**Computed Debye temperature, shear modulus, bulk modulus and longitudinal speed of sound of crystals of space group I-4**

PBEsol calculations in VASP supplied the Debye temperature, shear modulus, bulk modulus and longitudinal speed of sound of the 9 crystals of space group I-4 in the following table.

```
crystal     elastic Debye temperature (K)  shear modulus (GPa)  bulk modulus (GPa)  longitudinal speed of sound (km/s)
AlSbO4                             242.98                 12.0                17.3                                3.29
ZnInCdCuS4                         281.42                 25.7                72.8                                4.76
Cd2SnPbP4                          252.62                 27.3                60.6                                4.23
Sr2WMoO8                           331.81                 33.0                71.9                                4.55
Al4SbAs2P                          372.49                 37.5                69.9                                5.77
ZnCdSi2As4                         324.34                 37.5                71.0                                4.96
Cd2SiGeP4                          356.21                 38.6                78.0                                5.47
InB4Sb4P                           418.27                 68.3                94.7                                5.57
Si9C                               681.30                 72.2               109.2                                9.06
```

- The Debye temperature and the longitudinal speed of sound broadly go together: crystals whose Debye temperature is higher mostly have a higher longitudinal speed of sound.
- The tendency fails for Sr2WMoO8 relative to ZnInCdCuS4: the Debye temperature is higher for Sr2WMoO8 (331.81 K, as against 281.42 K), whereas the longitudinal speed of sound is lower (4.55 km/s, as against 4.76 km/s).
- Dividing the table by whether the crystals contain silicon gives a mean longitudinal speed of sound of 6.50 km/s for the 3 that do and 4.70 km/s for those that do not.
- Si9C shows the highest longitudinal speed of sound in the table (9.06 km/s), AlSbO4 the lowest (3.29 km/s).